## Calculated minimum direct gaps of crystals that contain cadmium

The values below are minimum direct gaps of 7 crystals that contain cadmium, computed with PBE as implemented in GPAW. The crystal structures were relaxed beforehand with a different method, LDA. Values of mean atomic mass follow from each formula and are not outputs of the calculations.

```json
[
  {"crystal": "Cd6Te3SeS2", "structure": "Cm", "minimum direct gap (eV)": 0.62, "mean atomic mass (u)": 100.0},
  {"crystal": "Zn3BeCd4Te8", "structure": "Pm", "minimum direct gap (eV)": 1.17, "mean atomic mass (u)": 104.7},
  {"crystal": "Cs2Cd2Sb2SeS5", "structure": "Cm", "minimum direct gap (eV)": 1.35, "mean atomic mass (u)": 81.1},
  {"crystal": "Al2CdS4", "structure": "I-4", "minimum direct gap (eV)": 3.11, "mean atomic mass (u)": 42.1},
  {"crystal": "Cd2GeSnO6", "structure": "R3", "minimum direct gap (eV)": 1.62, "mean atomic mass (u)": 51.2},
  {"crystal": "Cd2SeS", "structure": "Pmn2_1", "minimum direct gap (eV)": 0.88, "mean atomic mass (u)": 84.0},
  {"crystal": "Zn3BeCd4Se8", "structure": "Pm", "minimum direct gap (eV)": 1.06, "mean atomic mass (u)": 80.4}
]
```

In this table, the mean atomic mass tends to fall as the minimum direct gap rises. Compare Zn3BeCd4Te8 and Cd2SeS: the minimum direct gap is 1.17 eV for Zn3BeCd4Te8 and 0.88 eV for Cd2SeS, yet the mean atomic mass of Zn3BeCd4Te8, 104.7 u, is higher than that of Cd2SeS, 84.0 u.

A mean minimum direct gap of 0.98 eV holds for the 4 crystals that contain selenium, and a mean of 1.97 eV for all others. The minimum direct gap ranges from 0.62 eV for Cd6Te3SeS2 to 3.11 eV for Al2CdS4.